This table collects the calculated electron affinity and minimum direct gap of 9 films with (11-20) faces. All values come from PBE+D3(BJ) calculations carried out in SIESTA. Before these calculations, the crystal structures were relaxed with PBEsol.

| crystal | crystal structure | film | electron affinity (eV) | minimum direct gap (eV) |
|---|---|---|---|---|
| GaInN2(11-20) | P3m1 | 10.1 Å | 4.41 | 0.86 |
| MgZnO2(11-20) | R3m | 9.7 Å | 3.19 | 2.14 |
| MgZnSeS(11-20) | R3m | 10.0 Å | 3.30 | 2.59 |
| GaN(11-20) | R-3m | 9.4 Å | 3.62 | 0.59 |
| Cs2SnF6(11-20) | P-3m1 | 6.3 Å | 1.86 | 5.52 |
| GaAlAs2(11-20) | P3m1 | 4.0 Å | 3.55 | 1.99 |
| HgCdTe2(11-20) | P3m1 | 6.9 Å | 3.40 | 1.79 |
| Cd2AsBr(11-20) | P3m1 | 4.4 Å | 3.39 | 2.40 |
| Be2CdHgS4(11-20) | P3m1 | 7.5 Å | 3.60 | 2.06 |

Of the crystals listed, Cs2SnF6(11-20) has the largest minimum direct gap (5.52 eV) and GaN(11-20) the smallest minimum direct gap (0.59 eV). On the whole, a larger electron affinity goes with a smaller minimum direct gap.

One departure from the tendency involves Be2CdHgS4(11-20) and HgCdTe2(11-20). Although Be2CdHgS4(11-20) has the larger electron affinity of the two, at 3.60 eV against 3.40 eV, its minimum direct gap of 2.06 eV is larger than the 1.79 eV of HgCdTe2(11-20). Averaged over the 3 crystals that contain gallium, the minimum direct gap is 1.15 eV. For the others the mean is 2.75 eV.